# Calculated elastic constant C44, Poisson's ratio and elastic constant C33 of crystals that contain tantalum

The following table gives the elastic constant C44, Poisson's ratio and elastic constant C33 of 8 crystals that contain tantalum, as calculated in SevenNet with SevenNet-l3i5.

```
crystal      structure  C44 (GPa)  Poisson's ratio  C33 (GPa)
TaAlN2           P-3m1        121             0.25        724
TaNb2C3         I4/mmm        118             0.27        650
TaNbC2           P-6m2        110             0.30        757
TiTa2Cr2C5      I4/mmm         99             0.26        603
Ta3Co3SiGe2        P-6         78             0.37        235
TaV2C3           P-6m2         77             0.38        584
TaAs            I4_1md         72             0.33        214
Sr3LiTaO6         R-3c         43             0.28        173
```

The highest elastic constant C33 in the table belongs to TaNbC2 (757 GPa), and the lowest belongs to Sr3LiTaO6 (173 GPa). In most cases, a higher elastic constant C33 goes together with a higher elastic constant C44. Compare TaNbC2 and TaAlN2: the elastic constant C33 is higher for TaNbC2 (757 GPa as opposed to 724 GPa), yet the elastic constant C44 of TaNbC2 is lower, at 110 GPa against 121 GPa. The 4 crystals that contain carbon have a mean elastic constant C33 of 648 GPa. For the others, the mean is 336 GPa.